# Volume per atom, formation energy and density of states near the Fermi level in a set of crystals that contain titanium

The table below gives the volume per atom, formation energy and density of states near the Fermi level of 13 crystals that contain titanium, calculated with PBEsol in Quantum ESPRESSO. The mean atomic mass is not a calculated result but follows directly from the chemical formula.

| crystal | volume per atom (Å³) | formation energy (eV/atom) | DOS within 0.2 eV of the Fermi level (states/eV per atom) | mean atomic mass (u) |
|---|---|---|---|---|
| TiCuW2 (R3m) | 15.056 | 0.329 | 1.07 | 119.8 |
| TiCr3Si4 (R3) | 12.461 | −0.412 | 0.69 | 39.5 |
| Ti2TaMoSi4 (Pmm2) | 14.691 | −0.459 | 0.42 | 60.6 |
| Ti3VSi2Ge2 (Pmmm) | 14.469 | −0.480 | 0.67 | 49.5 |
| ZrHfTi2Si4 (Pmmm) | 15.733 | −0.574 | 0.54 | 59.7 |
| HfTi5Ge4 (P4/m) | 16.077 | −0.723 | 0.81 | 70.8 |
| TiNb2C3 (P-3m1) | 10.648 | −0.752 | 0.33 | 45.0 |
| ZrTi2C3 (I4/mmm) | 10.944 | −0.858 | 0.14 | 37.2 |
| LiTiS2 (P-3m1) | 15.242 | −1.532 | 0.49 | 29.7 |
| HfTiNbN3 (Imm2) | 10.455 | −1.710 | 0.35 | 60.2 |
| LiTiO2 (I4_1/amd) | 8.486 | −2.759 | 0.30 | 21.7 |
| La2TiFeO6 (Fm-3m) | 11.886 | −2.910 | 0.25 | 47.8 |
| Sr2TiNbO6 (P4/mmm) | 12.425 | −3.128 | 0.19 | 41.2 |

At 16.077 Å³, the volume per atom of HfTi5Ge4 exceeds that of every other entry, and at 8.486 Å³, the volume per atom of LiTiO2 is below all the rest. Crystals with a larger volume per atom tend, on the whole, to have a higher density of states near the Fermi level as well. Sr2TiNbO6 and HfTiNbN3 illustrate an exception: the volume per atom of Sr2TiNbO6 (12.425 Å³) is larger than that of HfTiNbN3 (10.455 Å³), but the density of states near the Fermi level of Sr2TiNbO6 (0.19 states/eV per atom) is lower than that of HfTiNbN3 (0.35 states/eV per atom). The comparison of ZrTi2C3 with LiTiO2 gives a further counter-example. The volume per atom of ZrTi2C3 is larger (10.944 Å³ versus 8.486 Å³), yet its density of states near the Fermi level is lower, at 0.14 states/eV per atom as opposed to 0.30 states/eV per atom.